### Crystals of space group Pm: lattice parameter b, density and volume per atom

This table covers 14 crystals of space group Pm. For each, it gives the lattice parameter b, density and volume per atom, calculated with PBE+D3(BJ) in VASP.

| crystal | b (Å) | density (g/cm³) | volume per atom (Å³) |
|---|---|---|---|
| In2Sb2Te5Se | 4.23 | 6.60 | 30.0 |
| SnTeSe | 3.99 | 6.48 | 27.8 |
| SbAsSeSI2 | 3.97 | 5.44 | 28.6 |
| VInP2I2 | 3.76 | 5.36 | 24.9 |
| Hf2TeSe2S | 3.72 | 7.43 | 25.1 |
| Hf2Sn2Se5S3 | 3.69 | 6.20 | 24.2 |
| ZrHfP2Cl2 | 3.65 | 4.89 | 22.8 |
| VPtSe2S2 | 3.50 | 6.93 | 18.7 |
| TaAlSe2S2 | 3.44 | 5.77 | 20.6 |
| Mo2Te3Se | 3.41 | 7.80 | 23.2 |
| HfWSe2S2 | 3.35 | 7.89 | 20.5 |
| ZrTaW2Se5S3 | 3.34 | 7.72 | 20.3 |
| TaNbW2Se4S4 | 3.29 | 7.82 | 19.2 |
| Re2W2TeSe7 | 3.25 | 9.77 | 20.1 |

In most cases, a larger lattice parameter b goes with a larger volume per atom. Compare VPtSe2S2 with HfWSe2S2. The lattice parameter b of VPtSe2S2 is larger, at 3.50 Å against 3.35 Å. But its volume per atom is smaller, at 18.7 Å³ against 20.5 Å³.

Calculations of this kind cannot confirm that each crystal can be made. Some of them exist only on paper.